For 17 crystals that contain potassium, we worked out the density and volume per atom. The method was MACE-MPA-0+D3(BJ), and the program was MACE. The table shows the values. We did not calculate the mean atomic mass. It comes directly from the formula of each crystal.

```
crystal                   density (g/cm³)  mean atomic mass (u)  volume per atom (Å³)
K5SeCl3 (P-62m)                      1.68                  42.3                 41.85
K4NaAgCl6 (Cmmm)                     2.51                  41.7                 27.58
K6Br4O (R-3c)                        2.67                  51.8                 32.27
K2SiF6 (Fm-3m)                       2.72                  24.5                 14.93
RbK5Br6 (C2/m)                       2.91                  63.4                 36.14
K2ZnH2Br2 (P4/mmm)                   3.22                  43.6                 22.52
K6TaNbO16 (C2)                       3.37                  31.9                 15.70
KNaLi2Te2 (Pccm)                     3.57                  55.2                 25.69
K3AuO (Pm-3m)                        3.97                  66.1                 27.60
K2PtI4 (P4/mmm)                      4.46                 111.6                 41.51
KLiTaNbO6 (R3)                       5.53                  41.6                 12.48
KLaZrSnO6 (P-42c)                    5.87                  48.4                 13.70
KLaZrSnO6 (I-4)                      5.87                  48.4                 13.69
KLaRu2O6 (Amm2)                      6.38                  47.6                 12.39
KTaO3 (cubic perovskite)             6.91                  53.6                 12.88
KYHf2O6 (Amm2)                       7.00                  58.1                 13.79
KLaHf2O6 (Amm2)                      7.56                  63.1                 13.86
```

In most cases, a higher density goes with a smaller volume per atom. There may be exceptions. An exception is K2PtI4. Its density is higher than that of K2SiF6, at 4.46 g/cm³ against 2.72 g/cm³. Its volume per atom is larger, though, at 41.51 Å³ against 14.93 Å³.

K2PtI4 is denser than K2SiF6 even with its larger volume per atom. This comes from the heavier atoms of K2PtI4. Their mean mass is 111.6 u, while for K2SiF6 it is 24.5 u. In the table, the density ranges from 1.68 g/cm³ for K5SeCl3 to 7.56 g/cm³ for KLaHf2O6. So KLaHf2O6 has the highest density and K5SeCl3 the lowest density. The mean density is 6.42 g/cm³ for the 4 crystals that contain lanthanum. It is 3.89 g/cm³ for the other crystals.